The following table gives calculated values for 16 crystals of three elements: the density, formation energy and mean nearest-neighbour distance, obtained with PBEsol in VASP. Of the listed quantities, the mean atomic mass is the one that does not depend on the calculations, since the formula determines it.

| crystal | structure | mean atomic mass (u) | density (g/cm³) | formation energy (eV/atom) | mean nearest-neighbour distance (Å) |
|---|---|---|---|---|---|
| Al5Sb3As2 | Imm2 | 65.0 | 4.06 | −0.220 | 2.5301 |
| ZnCd3S4 | Amm2 | 66.4 | 4.72 | −0.649 | 2.4243 |
| LiGaSe2 | P-3m1 | 58.7 | 5.17 | −0.769 | 2.6298 |
| SiGe6Pb | Amm2 | 83.9 | 5.62 | 0.146 | 2.4964 |
| Pd4SeS7 | R3 | 60.8 | 5.91 | −0.293 | 2.2093 |
| Ga2BiSe4 | P4/nnc | 94.9 | 5.93 | −0.518 | 2.5010 |
| YIn3O6 | R3 | 52.9 | 6.67 | −2.144 | 2.1439 |
| Tl3IBr2 | P-6m2 | 150.0 | 6.76 | −0.823 | 3.3089 |
| BiVO4 | P2/m | 54.0 | 7.07 | −1.726 | 1.9415 |
| Zr4TiN5 | R-3m | 48.3 | 7.08 | −1.939 | 2.2351 |
| TiFeTe4 | P2/m | 102.4 | 7.15 | −0.361 | 2.6102 |
| LaRu4As12 | Im-3 | 84.8 | 7.80 | −0.517 | 2.4832 |
| LiIn2Rh | Heusler | 84.9 | 8.49 | −0.442 | 2.7829 |
| MnFeSn | P6_3/mmc | 76.5 | 8.95 | 0.146 | 2.5405 |
| AuReO4 | I4_1/a | 74.5 | 9.12 | −0.923 | 1.8663 |
| YGaAu | P6_3/mmc | 118.5 | 9.77 | −0.852 | 2.7595 |

Crystals with a larger mean nearest-neighbour distance tend to have a higher mean atomic mass as well, though not without exception. Not every pair follows the tendency. LiGaSe2 has the larger mean nearest-neighbour distance (2.6298 Å, compared with 2.4832 Å for LaRu4As12), yet its mean atomic mass is lower (58.7 u, compared with 84.8 u). Another case is Zr4TiN5 against AuReO4. With 2.2351 Å, Zr4TiN5 has a larger mean nearest-neighbour distance than AuReO4, which has 1.8663 Å. Even so, the mean atomic mass of Zr4TiN5, 48.3 u, is lower than that of AuReO4, 74.5 u. Compare LiGaSe2 and TiFeTe4. With a mean nearest-neighbour distance of 2.6298 Å and 2.6102 Å, they are almost alike in this respect, yet the mean atomic mass is 58.7 u for LiGaSe2 and 102.4 u for TiFeTe4. The mean nearest-neighbour distance ranges from 1.8663 Å for AuReO4 to 3.3089 Å for Tl3IBr2.